## Crystals of space group Cmm2 compared by band gap, volume per atom and density

Calculations with AM05, run in VASP, provide the band gap, volume per atom and density of the 11 crystals of space group Cmm2 in the table below. The calculations do not produce the mean atomic mass. It follows from the formula.

| crystal | band gap (eV) | volume per atom (Å³) | density (g/cm³) | mean atomic mass (u) |
|---|---|---|---|---|
| TiIrW2O8 | 0.00 | 10.886 | 9.353 | 61.3 |
| IrW2MoO8 | 0.00 | 10.966 | 9.892 | 65.3 |
| ZrHfTi2O8 | 2.32 | 11.453 | 5.962 | 41.1 |
| V2MoO8 | 0.88 | 13.146 | 3.741 | 29.6 |
| Ta2MoO8 | 1.35 | 13.812 | 6.403 | 53.3 |
| Nb2MoO8 | 1.33 | 13.912 | 4.446 | 37.3 |
| Ta3NbWMo3 | 0.00 | 16.309 | 14.094 | 138.4 |
| Cu3AsSe2S2 | 0.00 | 19.512 | 5.187 | 61.0 |
| VCu3Se2S2 | 0.88 | 20.157 | 4.774 | 58.0 |
| Si5Ge3 | 0.34 | 21.134 | 3.519 | 44.8 |
| Zn3CdTe2S2 | 0.76 | 24.985 | 5.216 | 78.5 |

Crystals with a larger band gap mostly have a lower mean atomic mass. Zn3CdTe2S2 runs against this tendency: its band gap is larger than that of Cu3AsSe2S2 (0.76 eV against 0.00 eV), yet its mean atomic mass is higher (78.5 u against 61.0 u). On average, the band gap is 0.00 eV for the 3 crystals that contain tungsten and 0.98 eV for the rest. The band gap grows steadily as we replace one element by the next one down its group: V2MoO8 0.88 eV, Nb2MoO8 1.33 eV, Ta2MoO8 1.35 eV. As a rule, AM05 underestimates band gaps relative to measurement. Some of these crystals exist only on paper, and calculations like these cannot show whether all of them can be made.